Mean nearest-neighbour distance and density of crystals that contain oxygen

We calculate the mean nearest-neighbour distance and density of 10 crystals that contain oxygen with SevenNet-l3i5+D3(BJ), running SevenNet 0.13.0, and collect the results in this table. The mean atomic mass does not come from the calculations. It follows directly from the formula.

```
crystal,mean atomic mass (u),mean nearest-neighbour distance (Å),density (g/cm³)
BiIO (P4/nmm),117.29,2.6890,8.08
BaZrSn2O7 (Imma),52.54,2.1222,6.38
Ba2ZrTiO6 (Amm2),50.97,2.1381,5.92
TaVO5 (I4mm),44.56,1.8266,4.23
CaSnO3 (I4/mcm),41.36,2.1359,5.38
Na3AgO (Pm-3m),38.57,2.5179,3.18
Li2TaNbO6 (C2),38.37,2.0034,5.36
SrCa3O4 (R-3m),33.98,2.4313,3.87
ZrTi3O8 (C222),30.23,1.9485,4.08
SrMg3O4 (Pm-3m),28.07,2.2825,3.92
```

The density ranges from 3.18 g/cm³ for Na3AgO to 8.08 g/cm³ for BiIO. A higher density generally goes with a higher mean atomic mass in this table.

ZrTi3O8 breaks the pattern relative to Na3AgO. Its density is higher (4.08 g/cm³ against 3.18 g/cm³), while its mean atomic mass is lower (30.23 u against 38.57 u). Na3AgO is less dense than ZrTi3O8 despite its heavier atoms. The reason is the volume per atom, 20.12 Å³ for Na3AgO against 12.32 Å³ for ZrTi3O8. These calculations do not show whether all of these crystals can be made, and some exist only on paper.